## Crystals that contain ruthenium compared by Poisson's ratio, formation energy, linear thermal expansion coefficient at 300 K and entropy at 298 K

The table lists the Poisson's ratio, formation energy, linear thermal expansion coefficient at 300 K and entropy at 298 K of 11 crystals that contain ruthenium, calculated with PET-OMAD-S in UPET.

| crystal | structure | Poisson's ratio | formation energy (eV/atom) | linear thermal expansion at 300 K (×10⁻⁶/K) | entropy at 298 K (J/(K·mol of atoms)) |
|---|---|---|---|---|---|
| AlCuRu | half-Heusler | 0.4447 | 0.2448 | 11 | 33 |
| SrCaRu4P4 | Cmmm | 0.1850 | -0.9583 | 9 | 27 |
| PdRu3 | Cu3Au type | 0.2568 | 0.2673 | 9 | 32 |
| LuRu2Sn | Heusler | 0.2945 | -0.4119 | 9 | 36 |
| ScRu | CsCl type | 0.3449 | -0.5038 | 9 | 31 |
| Al2Ru | I4/mmm | 0.2316 | -0.6569 | 9 | 23 |
| Al3Rh2Ru | P-3m1 | 0.2600 | -0.9821 | 9 | 25 |
| Al8Ru3Os | Immm | 0.2339 | -0.6198 | 9 | 23 |
| VRuSi | half-Heusler | 0.4090 | -0.2643 | 8 | 27 |
| CuRu | P4/mmm | 0.4090 | 0.3992 | 8 | 34 |
| NbAlRu2 | Heusler | 0.2686 | -0.6376 | 6 | 26 |

The highest formation energy in the table belongs to CuRu (0.3992 eV/atom), the lowest to Al3Rh2Ru (-0.9821 eV/atom). Looking across the table, entropy at 298 K and formation energy mostly move together, a higher entropy at 298 K usually meaning a higher formation energy. SrCaRu4P4 runs against this trend: its entropy at 298 K is higher than that of Al8Ru3Os (27 J/(K·mol of atoms) against 23 J/(K·mol of atoms)), yet its formation energy, at -0.9583 eV/atom, is lower than the -0.6198 eV/atom of Al8Ru3Os.